## Elastic constant C12 and longitudinal speed of sound of crystals that contain platinum

For 9 crystals that contain platinum, the elastic constant C12 and longitudinal speed of sound below were calculated with LDA in VASP.

| crystal | structure | C12 (GPa) | longitudinal speed of sound (km/s) |
|---|---|---|---|
| NiPt3 | Cu3Au type | 242.68 | 4.7 |
| LiPt7 | Fm-3m | 221.90 | 4.5 |
| PtMoSi | half-Heusler | 212.61 | 4.6 |
| InPt3 | Cu3Au type | 208.56 | 4.4 |
| YPt2 | cubic Laves | 151.50 | 4.6 |
| ZrPtGe | half-Heusler | 134.55 | 4.9 |
| Ca2Pt3O8 | R-3m | 129.27 | 5.0 |
| Ba2Pt3O8 | R-3m | 115.50 | 4.5 |
| PtSn2 | fluorite | 91.41 | 3.7 |

There is no evident relation between longitudinal speed of sound and elastic constant C12 in these data. The elastic constant C12 is highest for NiPt3 (242.68 GPa) and lowest for PtSn2 (91.41 GPa).